Data set of crystals that contain phosphorus with density and Debye temperature

With RPBE in SIESTA, the density and Debye temperature were calculated for 6 crystals that contain phosphorus. The table collects the results. Unlike the other columns, the mean atomic mass was not calculated but taken from the formula.

\begin{tabular}{lrrr}
\hline
crystal & density (g/cm³) & elastic Debye temperature (K) & mean atomic mass (u) \\
\hline
RbPb2PBr2 (P-6m2) & 5.378 & 150.94 & 115.1 \\
In2AsP (P3m1) & 4.780 & 253.27 & 83.9 \\
In2AsP (P-4m2) & 4.755 & 255.40 & 83.9 \\
In3AsP2 (Imm2) & 4.639 & 265.27 & 80.2 \\
In4AsP3 (P-43m) & 4.606 & 273.96 & 78.4 \\
GaP (wurtzite) & 3.838 & 415.58 & 50.3 \\
\hline
\end{tabular}

Each crystal that ranks higher than another in Debye temperature ranks lower in density. With RPBE, calculated volumes tend to be slightly too large, so densities come out slightly too low.